### Crystals that contain sulfur compared by effective electron mass, mean nearest-neighbour distance and effective hole mass

This table covers 14 crystals that contain sulfur and gives effective electron mass, mean nearest-neighbour distance and effective hole mass for each. The values come from PBE+D3(BJ) calculations run in VASP.

| crystal | structure | electron mass (mₑ) | mean nearest-neighbour distance (Å) | hole mass (mₑ) |
|---|---|---|---|---|
| Al8Se5S3 | P3m1 | 0.79 | 2.400 | 0.49 |
| Mo4Te2SeS5 | Pm | 0.63 | 2.463 | 0.91 |
| ZrHfSn2Se2S6 | P3m1 | 0.56 | 2.586 | 0.31 |
| InS | P6_3mc | 0.14 | 2.533 | 0.26 |
| Sb8SeS11 | Pm | 0.48 | 2.551 | 1.01 |
| Zn2CdHgS4 | P3m1 | 0.11 | 2.386 | 0.36 |
| Al4SeS3 | P3m1 | 0.51 | 2.345 | 0.57 |
| GaInS2 | Pm | 0.19 | 2.379 | 0.33 |
| WS2 | P6_3/mmc | 0.50 | 2.407 | 0.63 |
| HfSeS | P2_1/m | 0.65 | 2.573 | 0.37 |
| Zr5SeS9 | P3m1 | 0.57 | 2.565 | 0.31 |
| AlPSe2S2 | P-4 | 0.81 | 2.163 | 0.98 |
| Sb2TeSI2 | Pmn2_1 | 0.28 | 2.819 | 0.73 |
| ZrSnSe2S2 | P-3m1 | 0.46 | 2.636 | 0.54 |

The mean nearest-neighbour distance ranges from 2.163 Å for AlPSe2S2 to 2.819 Å for Sb2TeSI2. The effective hole mass does not follow the mean nearest-neighbour distance in any clear way. Sb8SeS11 and HfSeS match in mean nearest-neighbour distance (2.551 Å, 2.573 Å) but not in effective hole mass (1.01 mₑ, 0.37 mₑ).

A calculation like this says nothing about synthesis. Some of these crystals exist only on paper.